For 8 crystals of the CdI2 type, the Fermi velocities were calculated with LAK using VASP 6.6.1. The results are collected in the following table. The geometries were not relaxed in these calculations but taken from an earlier relaxation with PBEsol. The mean atomic mass is not a product of the calculations. It is fixed by the chemical formula.

| crystal | mean Fermi velocity (×10⁵ m/s) | mean atomic mass (u) |
|---|---|---|
| V2C | 2.4 | 38.0 |
| VCo2 | 3.4 | 56.3 |
| MnCo2 | 3.1 | 57.6 |
| Nb2C | 3.7 | 65.9 |
| NbCo2 | 3.9 | 70.3 |
| Ta2C | 5.5 | 124.6 |
| W2C | 7.3 | 126.6 |
| In2Au | 11.7 | 142.2 |

The highest Fermi velocity in the table belongs to In2Au, at 11.7 ×10⁵ m/s. The lowest belongs to V2C, at 2.4 ×10⁵ m/s. In most cases, a crystal with a higher mean atomic mass also has a higher Fermi velocity.

The tendency does not hold for MnCo2 and VCo2. Although the mean atomic mass of MnCo2 is higher (57.6 u, compared with 56.3 u), its Fermi velocity of 3.1 ×10⁵ m/s is lower than the 3.4 ×10⁵ m/s of VCo2. Averaged over the 3 crystals that contain cobalt, the Fermi velocity is 3.5 ×10⁵ m/s. For the others the average is 6.1 ×10⁵ m/s.